For 12 gold-doped crystals, the change in volume per atom, density of states near the Fermi level and distance to the site's neighbours were calculated with PBEsol. The calculations were run in VASP 6.6.1, and the results are collected in the table below.

```
crystal     crystal structure                                                             defect  change in volume (%)  DOS within 0.4 eV of the Fermi level (states/eV per atom)  mean distance to neighbours (Å)
Rh                        fcc                                         Au-doped, cell of 27 atoms                  0.93                                                      1.394                             2.72
IrMo3                   Pm-3n                                         Au-doped, cell of 32 atoms                  0.43                                                      1.051                             2.79
Fe2CuO4                spinel                                         Au-doped, cell of 28 atoms                  3.05                                                      0.801                             2.11
FeNi                   P4/mmm                                         Au-doped, cell of 32 atoms                  2.28                                                      0.796                             2.56
TiPd2                  I4/mmm                                         Au-doped, cell of 27 atoms                  0.60                                                      0.629                             2.89
Li                       R-3m                                         Au-doped, cell of 48 atoms                 −2.93                                                      0.459                             2.85
Li2InNi                 F-43m                                         Au-doped, cell of 32 atoms                  0.07                                                      0.448                             2.64
Hf2PtIrSi2             Pmc2_1                                         Au-doped, cell of 24 atoms                  0.55                                                      0.424                             2.54
Al2CoAg                P4/mmm  Au-doped, −3% biaxial strain in the (001) plane, cell of 32 atoms                 −0.13                                                      0.407                             2.82
Al6Ag                     R-3                                         Au-doped, cell of 28 atoms                 −0.25                                                      0.378                             2.84
CoNiSi4                P4/mmm                                         Au-doped, cell of 24 atoms                  4.19                                                      0.186                             2.49
Na2HgSn                 F-43m                                         Au-doped, cell of 32 atoms                 −1.56                                                      0.167                             3.03
```

The change in volume per atom ranges from −2.93 % for Au-doped Li to 4.19 % for Au-doped CoNiSi4. Crystals with a larger distance to the site's neighbours tend to have a smaller change in volume per atom. Au-doped TiPd2 and Au-doped Li2InNi run against this tendency. Au-doped TiPd2 has the larger distance to the site's neighbours (2.89 Å against 2.64 Å), yet its change in volume per atom is larger (0.60 % against 0.07 %). The mean change in volume per atom is 2.18 % for the 3 crystals that contain nickel. It is 0.08 % for all other crystals in the table.